### Carbon-doped crystals that contain nitrogen: substitution energy and change in volume per atom

Listed here are 13 carbon-doped crystals that contain nitrogen together with their substitution energy and change in volume per atom, each obtained from a PET-OMAD-S calculation in UPET 0.3.1.

```
crystal    crystal structure                     defect  substitution energy (eV)  change in volume (%)
WMoN2               P6_3/mmc  C-doped, cell of 32 atoms                       0.4                   0.2
Nb2MoN3                P-6m2  C-doped, cell of 24 atoms                       0.9                   0.2
Ti4MoN5                 C2/m  C-doped, cell of 30 atoms                       1.0                   0.4
Cu3N               ReO3 type  C-doped, cell of 32 atoms                       1.1                   0.3
ZrTiVN3                 P3m1  C-doped, cell of 24 atoms                       1.3                   0.5
TaNbN2                  Pmm2  C-doped, cell of 32 atoms                       1.7                   0.3
TiN                rock salt  C-doped, cell of 32 atoms                       1.7                   0.4
Zr2AlN              P6_3/mmc  C-doped, cell of 32 atoms                       1.8                   0.6
AlGa4P2N3                R3m  C-doped, cell of 30 atoms                       2.3                  −0.1
AlGa5N6                 P3m1  C-doped, cell of 48 atoms                       3.2                   0.5
InAlN2                    Cm  C-doped, cell of 32 atoms                       3.5                   0.9
Ca4In2N             I4_1/amd  C-doped, cell of 28 atoms                       3.6                   1.9
Sc5InN6                 C2/m  C-doped, cell of 24 atoms                       3.7                   1.0
```

- The substitution energy and the change in volume per atom tend to rise together: a higher substitution energy usually comes with a larger change in volume per atom.
- For C-doped AlGa4P2N3 (substitution energy 2.3 eV, change in volume per atom −0.1 %) and C-doped Ti4MoN5 (substitution energy 1.0 eV, change in volume per atom 0.4 %), the tendency fails: the higher substitution energy belongs to C-doped AlGa4P2N3, yet its change in volume per atom is smaller.
- Among the 3 crystals that contain indium, the change in volume per atom averages 1.3 %, while the others average 0.3 %.
- C-doped Ca4In2N shows the largest change in volume per atom in the table (1.9 %), while the smallest belongs to C-doped AlGa4P2N3 (−0.1 %).

The energies listed are for neutral defects, where atoms are exchanged with the pure elements.